Below are volume per atom, Poisson's ratio and Debye temperature of 16 crystals that contain oxygen, all computed with SevenNet-l3i5+D3(BJ) using SevenNet 0.13.0.

| crystal | structure | volume per atom (Å³) | Poisson's ratio | elastic Debye temperature (K) |
|---|---|---|---|---|
| Ti2GeO6 | C2 | 16.5 | 0.17 | 262.9 |
| SnSiO4 | C2 | 17.4 | 0.24 | 239.7 |
| Mg2CdO3 | P2_1/m | 10.7 | 0.28 | 568.5 |
| Rb2TaNbO6 | I4mm | 16.7 | 0.29 | 307.5 |
| Hf2SiSnO8 | Pc | 11.2 | 0.30 | 522.3 |
| Ge2SnO6 | C2 | 14.7 | 0.30 | 247.8 |
| Hf2GeSnO8 | Immm | 11.8 | 0.30 | 506.7 |
| GdScO3 | Pnma | 12.5 | 0.30 | 482.6 |
| Li4TaNb3O12 | R3 | 10.7 | 0.30 | 468.5 |
| HfO2 | fluorite | 10.7 | 0.31 | 485.1 |
| Ge3SnBi4O14 | R-3m | 12.6 | 0.33 | 419.2 |
| ZrO2 | P4_2/nmc | 11.5 | 0.34 | 478.1 |
| ZnCdC2O6 | R32 | 10.6 | 0.34 | 435.7 |
| Ba2ZrPbO6 | I4/m | 15.6 | 0.34 | 344.3 |
| KZr2AlO6 | Pmmm | 14.7 | 0.39 | 420.0 |
| TiSiO4 | F-43m | 20.8 | 0.40 | 435.4 |

Here the Poisson's ratio and the Debye temperature are not clearly related. With 0.40, TiSiO4 tops the table in Poisson's ratio. At the bottom is Ti2GeO6, with 0.17.